### Table of volume per atom, minimum direct gap and density for crystals of two elements

The values below are calculated, not measured. They give the volume per atom, minimum direct gap and density of 16 crystals of two elements, from r2SCAN+D3(BJ)-ATM runs in the unnamed code. The mean atomic mass needs no calculation. The formula fixes it.

```
crystal,structure,volume per atom (Å³),minimum direct gap (eV),mean atomic mass (u),density (g/cm³)
CF4,C2/c,12.7,10.5,17.6,2.30
Al2O3,C2/m,9.3,5.9,20.4,3.64
Al4C3,R-3m,11.4,2.4,20.6,3.00
V2O5,Pmmn,12.5,2.4,26.0,3.45
V2O5,P-1,12.8,2.3,26.0,3.37
ScN,rock salt,11.3,1.3,29.5,4.34
GeO2,rutile,9.3,2.6,34.9,6.26
Ga2O3,Pbcn,9.3,3.5,37.5,6.67
Ge3N4,I-43d,11.2,2.5,39.1,5.81
ZnS,zinc blende,19.3,2.8,48.7,4.18
Cu3N,ReO3 type,13.4,0.8,51.2,6.32
La2O3,P-3m1,16.3,4.3,65.2,6.64
GaSe,R3m,24.7,1.5,74.3,4.99
Ta2S5,C2/c,21.2,0.7,74.6,5.83
SnSe2,CdI2 type,26.5,1.5,92.2,5.77
HgSe,P3_221,26.8,1.2,139.8,8.68
```

In most cases, a crystal with a higher mean atomic mass also has a larger volume per atom. This is a tendency, not a law. Among the departures from this tendency is GeO2. Its mean atomic mass of 34.9 u exceeds the 17.6 u of CF4, whereas its volume per atom (9.3 Å³) is smaller than the 12.7 Å³ found for CF4. Split the table in two. The 3 crystals that contain selenium have a mean volume per atom of 26.0 Å³. The remaining ones average 13.1 Å³.